# Data memo: maximum zone-centre phonon frequency without LO shift, Young's modulus and bulk modulus of crystals of space group C2/m that contain oxygen

The table lists the maximum zone-centre phonon frequency without LO shift, Young's modulus and bulk modulus of 17 crystals of space group C2/m that contain oxygen, calculated with SevenNet-l3i5 in SevenNet. The mean atomic mass is given for reference. It comes from the formula, not from the calculations.

| crystal | mean atomic mass (u) | max. phonon at Γ, no LO shift (cm⁻¹) | Young's modulus (GPa) | bulk modulus (GPa) |
|---|---|---|---|---|
| Sr4NbBiO8 | 55.74 | 660.6 | 105 | 86.15 |
| Ca2TiTeO6 | 35.16 | 685.5 | 164 | 147.03 |
| Y4SbClO4 | 57.68 | 494.4 | 65 | 70.82 |
| Zn2Cd5O7 | 57.49 | 437.3 | 114 | 132.28 |
| TiV3O8 | 27.39 | 739.8 | 226 | 218.67 |
| TiIr3O8 | 62.71 | 708.4 | 192 | 231.88 |
| TlAu7O4 | 137.26 | 598.2 | 21 | 56.88 |
| ScInO3 | 41.55 | 628.2 | 93 | 134.71 |
| Sr2TaSnO6 | 57.09 | 704.9 | 134 | 115.88 |
| Bi4AsBrO4 | 105.47 | 434.1 | 54 | 38.66 |
| Y4PClO4 | 48.60 | 546.3 | 68 | 79.11 |
| Ca2HfRuO6 | 45.57 | 769.2 | 165 | 168.71 |
| Sr2CuAuO4 | 62.47 | 559.4 | 82 | 79.18 |
| Li2Al3AgO6 | 24.89 | 679.1 | 95 | 133.93 |
| YGaO3 | 41.33 | 684.3 | 136 | 127.84 |
| Hf2SiGeO8 | 48.81 | 778.5 | 301 | 222.43 |
| GdGaO3 | 54.99 | 668.0 | 122 | 131.54 |

The Young's modulus is highest for Hf2SiGeO8, at 301 GPa, and lowest for TlAu7O4, at 21 GPa. Most crystals with a higher Young's modulus also show a higher maximum zone-centre phonon frequency without LO shift. Compare Zn2Cd5O7 and TlAu7O4. The Young's modulus is 114 GPa for Zn2Cd5O7 and 21 GPa for TlAu7O4, and the maximum zone-centre phonon frequency without LO shift is 437.3 cm⁻¹ for Zn2Cd5O7 and 598.2 cm⁻¹ for TlAu7O4. The crystal with the higher Young's modulus thus has the lower maximum zone-centre phonon frequency without LO shift, against the tendency. Averaged over the 3 crystals that contain titanium, the Young's modulus is 194 GPa. Over the remaining crystals it is 111 GPa. Some of these crystals exist only on paper, and calculations of this kind do not show which ones can be made.